**Calculated maximum atomic spin moment and mean nearest-neighbour distance of crystals that contain aluminium**

For 7 crystals that contain aluminium we have calculated the maximum atomic spin moment and mean nearest-neighbour distance with PBEsol, using Quantum ESPRESSO, and the results are collected in the following table. The mean atomic mass in the table is not a result of the calculations. It follows directly from the formula.

| crystal | max. spin moment of an atom (μB) | mean atomic mass (u) | mean nearest-neighbour distance (Å) |
|---|---|---|---|
| TiAlCoNi (P4mm) | 0.0 | 48.1 | 2.4870 |
| AlCo2Mo (Heusler) | 1.1 | 60.2 | 2.5202 |
| TiAl2GaO6 (R3) | 0.7 | 26.8 | 1.9044 |
| Al4CoNi2Ru (Pmmm) | 0.2 | 48.2 | 2.4898 |
| Al4FeHgSe8 (F-43m) | 3.2 | 71.2 | 2.5065 |
| AlCoCu (P3m1) | 1.1 | 49.8 | 2.4647 |
| ScTiAl2O6 (R3) | 0.6 | 24.3 | 1.9077 |

The maximum atomic spin moment spans a range from 0.0 μB for TiAlCoNi up to 3.2 μB for Al4FeHgSe8. As a broad tendency, the crystals with the higher mean atomic mass are also those with the larger maximum atomic spin moment, but the tendency admits exceptions. One departure from the rule is found in TiAlCoNi, whose mean atomic mass of 48.1 u is higher than the 24.3 u of ScTiAl2O6, while its maximum atomic spin moment of 0.0 μB is smaller than the 0.6 μB of ScTiAl2O6. Averaged over the 3 crystals that contain titanium, the maximum atomic spin moment comes to 0.4 μB, compared with 1.4 μB for the rest.